Computed values of mean nearest-neighbour distance, band gap, surface energy and electron affinity across films that contain oxygen

Listed below are 9 films that contain oxygen together with their mean nearest-neighbour distance, band gap, surface energy and electron affinity. Each value is the result of an r2SCAN calculation performed in the unnamed code.

```
crystal,crystal structure,film,mean nearest-neighbour distance (Å),band gap (eV),surface energy (J/m²),electron affinity (eV)
Nb2O5(010),Pmmn,6.4 Å,1.86,2.354,0.82,3.7
Y2O3(0001),P-3m1,11.6 Å,2.27,4.792,0.91,1.8
LiNbO3(0001),R-3,4.7 Å,1.90,4.552,0.33,2.4
TeO2(100),P4_12_12,9.7 Å,1.86,3.338,0.46,2.7
KBrO3(11-20),R3m,11.8 Å,1.88,4.575,0.20,2.2
Ta2O5(010),Pmmn,19.7 Å,1.91,1.543,0.82,4.3
ScTaO4(010),C2/c,16.2 Å,1.93,4.065,1.29,2.9
LuGaO3(001),C2/m,11.9 Å,1.90,2.244,1.76,4.4
ZrGeO4(100),C2/m,11.2 Å,1.85,4.152,0.67,2.9
```

Of the crystals in the table, Y2O3(0001) has the largest band gap at 4.792 eV, and Ta2O5(010) the smallest at 1.543 eV. In general, the electron affinity is smaller where the band gap is larger, with some exceptions. The tendency does not hold for ZrGeO4(100) and TeO2(100): with 4.152 eV the band gap of ZrGeO4(100) is larger than the 3.338 eV of TeO2(100), while the electron affinity of ZrGeO4(100), 2.9 eV, is larger than that of TeO2(100), 2.7 eV.